# A survey of work function and density of states near the Fermi level in films that contain gold

The 6 films that contain gold in the table below are compared by their work function and density of states near the Fermi level. Every entry is a calculated value, obtained with AM05 as implemented in SIESTA. All structures entered the calculations already relaxed, the relaxation having been done with PBEsol.

| crystal | crystal structure | film | work function (eV) | DOS within 0.2 eV of the Fermi level (states/eV per atom) |
|---|---|---|---|---|
| TiAu2(001) | I4/mmm | 4.2 Å | 4.78 | 1.2 |
| AgAuPdSn(100) | Pmn2_1 | 4.7 Å | 4.44 | 0.5 |
| CoAu(111) | – | 8 Å, Au at the surface | 5.28 | 0.4 |
| InAu3BiSb(010) | P2_1/m | 8.2 Å | 3.89 | 0.3 |
| In4Au(100) | C2/m | 9.1 Å | 3.89 | 0.3 |
| Li2GaAu(110) | F-43m | 8.7 Å | 3.62 | 0.3 |

There is a general tendency for the work function to be larger where the density of states near the Fermi level is higher. One departure from the rule concerns TiAu2(001) and CoAu(111). Although TiAu2(001) has the higher density of states near the Fermi level (1.2 states/eV per atom, compared with 0.4 states/eV per atom), its work function of 4.78 eV is smaller than the 5.28 eV of CoAu(111). Among these crystals, CoAu(111) has the largest work function, at 5.28 eV, and Li2GaAu(110) the smallest, at 3.62 eV.